### Comparing crystals that contain rubidium by band gap and effective hole mass

Here the calculated band gap and effective hole mass are shown for 10 crystals that contain rubidium. The values come from PBE calculations carried out in FLEUR. The calculations start from structures that were relaxed earlier with PBEsol. No calculation is involved in the mean atomic mass, which is obtained from the formula.

<table>
<tr><th>crystal</th><th>structure</th><th>band gap (eV)</th><th>mean atomic mass (u)</th><th>hole mass (mₑ)</th></tr>
<tr><td>Rb2KBiF6</td><td>Fm-3m</td><td>4.8</td><td>53.3</td><td>1.97</td></tr>
<tr><td>CsRbO</td><td>half-Heusler</td><td>1.7</td><td>78.1</td><td>2.43</td></tr>
<tr><td>Cs3RbCl4</td><td>Im-3m</td><td>5.2</td><td>78.2</td><td>1.29</td></tr>
<tr><td>RbTlO</td><td>P4/nmm</td><td>0.8</td><td>101.9</td><td>1.02</td></tr>
<tr><td>RbLuAsI</td><td>R3m</td><td>2.0</td><td>115.6</td><td>0.79</td></tr>
<tr><td>CsRbI2</td><td>P-3m1</td><td>3.9</td><td>118.0</td><td>1.19</td></tr>
<tr><td>Cs2RbI3</td><td>P-3m1</td><td>3.8</td><td>122.0</td><td>0.89</td></tr>
<tr><td>RbK2Au3Sb2</td><td>R3m</td><td>1.0</td><td>124.8</td><td>0.44</td></tr>
<tr><td>Rb2KAu3Sb2</td><td>R-3m</td><td>1.1</td><td>130.6</td><td>0.47</td></tr>
<tr><td>RbAu3Se2</td><td>P-3m1</td><td>1.1</td><td>139.1</td><td>0.37</td></tr>
</table>

As a general tendency, the mean atomic mass and the effective hole mass move in opposite directions: crystals whose mean atomic mass is higher usually have a smaller effective hole mass. One exception is CsRbO compared with Rb2KBiF6: its mean atomic mass is higher, 78.1 u against 53.3 u, but its effective hole mass of 2.43 mₑ is larger than the 1.97 mₑ of Rb2KBiF6. The crystals CsRbO and Cs3RbCl4 have nearly the same mean atomic mass, 78.1 u and 78.2 u, but clearly different values of the effective hole mass, 2.43 mₑ and 1.29 mₑ. The 3 crystals that contain gold have a mean effective hole mass of 0.43 mₑ, against 1.37 mₑ for the rest. The two ends of the effective hole mass column are CsRbO, whose value of 2.43 mₑ is the largest, and RbAu3Se2, whose value of 0.37 mₑ is the smallest. Calculations of this kind do not show whether all of these crystals can be made, and some of them exist only on paper.